Lattice parameter c and density across a set of crystals of space group Pmc2_1 that contain iodine

In VASP, with PBE+D3(BJ), the lattice parameter c and density were calculated for 6 crystals of space group Pmc2_1 that contain iodine, and the table reports the results.

| crystal | c (Å) | density (g/cm³) |
|---|---|---|
| BiAsS2I2 | 8.4528 | 5.9 |
| SbAsS2I2 | 8.3978 | 5.1 |
| BiSbSe2I2 | 8.6441 | 6.6 |
| Sb2SeSI2 | 8.5498 | 5.6 |
| BiSbS2I2 | 8.4493 | 6.1 |
| AuSbPI | 9.1391 | 8.1 |

Taken over the whole table, a larger lattice parameter c is mostly found together with a higher density. The tendency does not hold for BiSbS2I2 and Sb2SeSI2. Of the two, BiSbS2I2 has the higher density (6.1 g/cm³ against 5.6 g/cm³), while its lattice parameter c is smaller: 8.4493 Å against 8.5498 Å. Among these crystals, AuSbPI has the largest lattice parameter c, at 9.1391 Å, while SbAsS2I2 has the smallest, at 8.3978 Å.